**Films with (100) faces that contain arsenic: surface energy, band gap and mean nearest-neighbour distance**

For each of 15 films with (100) faces that contain arsenic the table gives surface energy, band gap and mean nearest-neighbour distance from PBEsol calculations run in VASP.

| crystal | crystal structure | film | surface energy (J/m²) | band gap (eV) | mean nearest-neighbour distance (Å) |
|---|---|---|---|---|---|
| HfCdAs2O8(100) | I-4m2 | 10.3 Å | 0.51 | 2.5 | 1.7922 |
| Ga3AsN2(100) | Imm2 | 3.4 Å | 0.62 | 2.3 | 1.9417 |
| AlGa4AsP4(100) | Imm2 | 3.9 Å | 0.69 | 1.7 | 2.2999 |
| AlGaInAs3(100) | Imm2 | 8.2 Å | 0.66 | 0.9 | 2.4766 |
| GaIn2As2N(100) | Imm2 | 7.7 Å | 0.38 | 0.8 | 2.1748 |
| In3As2N(100) | Imm2 | 8.1 Å | 0.56 | 0.8 | 2.2889 |
| GaInAs2(100) | Pmn2_1 | 16.5 Å | 0.49 | 0.7 | 2.4876 |
| Ba2PbAs2(100) | Cmc2_1 | 6.7 Å | 0.65 | 0.4 | 2.9315 |
| GaIn2As3(100) | I-4m2 | 6.3 Å | 0.62 | 0.2 | 2.5516 |
| NbSiAs(100) | P4/nmm | 3.5 Å | 2.03 | 0.0 | 2.5054 |
| BaNi2AsP(100) | I4mm | 7.9 Å | 0.86 | 0.0 | 2.4137 |
| RuAs2(100) | Pnnm | 13.6 Å | 2.31 | 0.0 | 2.4036 |
| MnAs(100) | Pnma | 5.4 Å | 2.06 | 0.0 | 2.4172 |
| Ti2AlPt2As(100) | Pmn2_1 | 7.7 Å | 1.98 | 0.0 | 2.4895 |
| LiMnAs(100) | P4/nmm | 9.6 Å | 0.86 | 0.0 | 2.3955 |

Crystals with a larger band gap tend to have a lower surface energy. The tendency fails for AlGa4AsP4(100) compared with GaInAs2(100). Its band gap is larger (1.7 eV against 0.7 eV), but its surface energy is higher (0.69 J/m² against 0.49 J/m²). Averaged over the 6 crystals that contain gallium, the surface energy is 0.58 J/m², against 1.31 J/m² for the rest. No crystal in the table exceeds RuAs2(100) in surface energy (2.31 J/m²), and none falls below GaIn2As2N(100) (0.38 J/m²).